Using MACE and MACE-MPA-0+D3(BJ), we determined the mean nearest-neighbour distance and surface energy of 11 films with (001) faces. The table summarizes these results.

\begin{tabular}{lrrrr}
\hline
crystal & crystal structure & film & mean nearest-neighbour distance (Å) & surface energy (J/m²) \\
\hline
GeO2(001) & rutile & 7.2 Å & 1.8444 & 2.287 \\
AlN(001) & rock salt & 22.2 Å & 1.9977 & 1.946 \\
Al2O3(001) & C2/m & 22.0 Å & 1.7821 & 1.749 \\
YN(001) & rock salt & 9.7 Å & 2.3624 & 1.513 \\
ScInN2(001) & I4\_1/amd & 6.8 Å & 2.1918 & 1.458 \\
HfTiO4(001) & P2/c & 5.1 Å & 1.9416 & 1.293 \\
PtSnS(001) & P2\_13 & 12.2 Å & 2.4805 & 1.077 \\
LuVO4(001) & I4\_1/a & 11.0 Å & 1.8345 & 0.999 \\
AgCl(001) & rock salt & 16.8 Å & 2.7539 & 0.367 \\
Cs2CdF4(001) & I4/mmm & 14.9 Å & 2.4877 & 0.279 \\
RbAuTe(001) & Pmma & 7.2 Å & 2.9787 & 0.252 \\
\hline
\end{tabular}

- The mean nearest-neighbour distance ranged from 1.7821 Å for Al2O3(001) to 2.9787 Å for RbAuTe(001).
- The mean nearest-neighbour distance tended to fall as the surface energy rose.
- One deviation concerned YN(001) and LuVO4(001). Although YN(001) had the higher surface energy, with 1.513 J/m² against 0.999 J/m², its mean nearest-neighbour distance (2.3624 Å) was larger than that of LuVO4(001) (1.8345 Å).